The following table gives calculated volume per atom and net spin moment per atom for 9 crystals that contain iron. The calculations used PBE and were carried out with VASP. The mean atomic mass is not a calculated result. It follows directly from the chemical formula.

| crystal | volume per atom (Å³) | net moment per atom (μB) | mean atomic mass (u) |
|---|---|---|---|
| Fe5GeB2 (I4/mcm) | 10.18 | 1.1 | 47 |
| Zr2Cr2Fe2Si5 (Ibam) | 13.59 | 0.0 | 49 |
| Fe12Ni8Sn3B6 (Fm-3m) | 10.68 | 0.8 | 54 |
| CrFe2CoNi8 (P4/mmm) | 11.07 | 1.0 | 58 |
| La3Fe7Si2 (P6_3/mmc) | 16.30 | 0.0 | 72 |
| MnFeCoSn2 (Pbcm) | 16.39 | 0.0 | 81 |
| Zr5FeAs3 (P6_3/mcm) | 18.40 | 0.2 | 82 |
| Lu2Ga3Fe (P6_3/mmc) | 18.55 | 0.0 | 102 |
| Hf2FeIr5B2 (P4/mbm) | 13.70 | 0.4 | 140 |

Crystals with a larger net spin moment per atom tend to have a smaller volume per atom, although the relation is not strict. The tendency does not hold for Zr5FeAs3 and Zr2Cr2Fe2Si5. Although the net spin moment per atom of Zr5FeAs3 is larger (0.2 μB compared with 0.0 μB), its volume per atom, 18.40 Å³, is larger than that of Zr2Cr2Fe2Si5, 13.59 Å³. Separating the 3 crystals that contain boron from the others gives mean values of the net spin moment per atom of 0.8 μB and 0.2 μB, respectively.